This table contains minimum direct gaps of 6 crystals of space group P-1. The values come from mTASK calculations run in VASP 6.6.1. Prior to these calculations, all structures had been relaxed with r2SCAN+D3(BJ). Mean atomic masses are derived from the formulas, not from the calculations.

| crystal | mean atomic mass (u) | minimum direct gap (eV) |
|---|---|---|
| H3Se2C4NO | 21.73 | 1.301 |
| PTeH2C8F3 | 20.91 | 1.568 |
| H2C7S6 | 18.56 | 1.925 |
| PH2SeC8F3 | 17.67 | 1.979 |
| PH2C8SF3 | 14.54 | 2.155 |
| PH2C8OF3 | 13.47 | 1.920 |

The largest minimum direct gap in the table belongs to PH2C8SF3 (2.155 eV), the smallest to H3Se2C4NO (1.301 eV). Mean atomic mass and minimum direct gap tend to move in opposite directions here. Crystals with a higher mean atomic mass mostly show a smaller minimum direct gap. The tendency does not hold for PH2SeC8F3 compared with PH2C8OF3. With mean atomic mass values of 17.67 u and 13.47 u, their minimum direct gaps are 1.979 eV and 1.920 eV, so the minimum direct gap of PH2SeC8F3 is larger.